# Calculated effective electron mass, volume per atom and effective hole mass for crystals of three elements

For 11 crystals of three elements, the table gives the effective electron mass, volume per atom and effective hole mass. These values come from calculations with PBEsol, carried out in Quantum ESPRESSO.

| crystal | structure | electron mass (mₑ) | volume per atom (Å³) | hole mass (mₑ) |
|---|---|---|---|---|
| Nb2Pd3S8 | Pbam | 0.568 | 19.9 | 0.74 |
| CaGeN2 | R-3m | 0.288 | 17.2 | 0.82 |
| Na3AsSe4 | I-43m | 0.438 | 24.3 | 0.73 |
| PtSn3S8 | R-3m | 0.486 | 22.6 | 1.22 |
| In6MoO12 | R-3 | 0.261 | 12.3 | 8.90 |
| Na3LiS4 | P-6m2 | 0.409 | 20.6 | 0.79 |
| MgSiP2 | I-42d | 0.347 | 20.7 | 0.34 |
| KLiTe | P6_3/mmc | 0.246 | 30.0 | 0.54 |
| Y3ReO8 | Cmcm | 1.687 | 12.1 | 2.46 |
| Hf3Ge3N8 | P-6 | 0.325 | 14.6 | 1.29 |
| Na4H3I | Pm-3m | 0.495 | 22.3 | 1.28 |

As a rule, though not a strict one, the crystals with a larger volume per atom are those with a smaller effective hole mass. The tendency does not always hold. For PtSn3S8 the volume per atom is 22.6 Å³, for Nb2Pd3S8 it is 19.9 Å³. The effective hole mass of PtSn3S8 is 1.22 mₑ, which is larger than the 0.74 mₑ of Nb2Pd3S8. A close match in volume per atom does not guarantee one in effective hole mass. In6MoO12 and Y3ReO8, at 12.3 Å³ and 12.1 Å³, have effective hole masses of 8.90 mₑ and 2.46 mₑ. No crystal in the table exceeds KLiTe in volume per atom, which reaches 30.0 Å³ there, and none falls below Y3ReO8, at 12.1 Å³.